Density and volume per atom of crystals of three elements

The table below lists the density and volume per atom of 10 crystals of three elements, which we calculate with PET-MAD-S 1.6+D3(BJ) in UPET. We take the mean atomic mass from the formula, not from the calculations.

```
crystal   structure  mean atomic mass (u)  density (g/cm³)  volume per atom (Å³)
AlB3N4         Pmm2                    14            2.200                  10.9
Si4GeC5        P3m1                    25            3.855                  10.6
ZnSiN2       Pna2_1                    30            4.960                  10.2
Al2InN3      P6_3mc                    35            4.883                  11.9
La2Ti2O7      Fd-3m                    44            5.747                  12.8
SrSnO3       I4/mcm                    51            6.431                  13.1
ZrSnO3          R3m                    52            5.898                  14.5
Mo4Se3S5         Cm                    65            5.747                  18.8
CdBrCl           Cm                    76            4.688                  26.9
WTeS            R3m                   114            8.941                  21.3
```

At the top of the range for density stands WTeS with 8.941 g/cm³. At the bottom stands AlB3N4 with 2.200 g/cm³. The table shows a tendency for density and mean atomic mass to rise together. One departure is seen for La2Ti2O7, whose density of 5.747 g/cm³ is higher than the 4.688 g/cm³ of CdBrCl, while its mean atomic mass of 44 u is lower than the 76 u of CdBrCl. With a volume per atom of 26.9 Å³ against 12.8 Å³, CdBrCl spreads its mass over more space than La2Ti2O7 does. That is why it is less dense even with the heavier atoms. A mean density of 4.014 g/cm³ holds for the 3 crystals that contain nitrogen, against 5.901 g/cm³ for the remaining ones.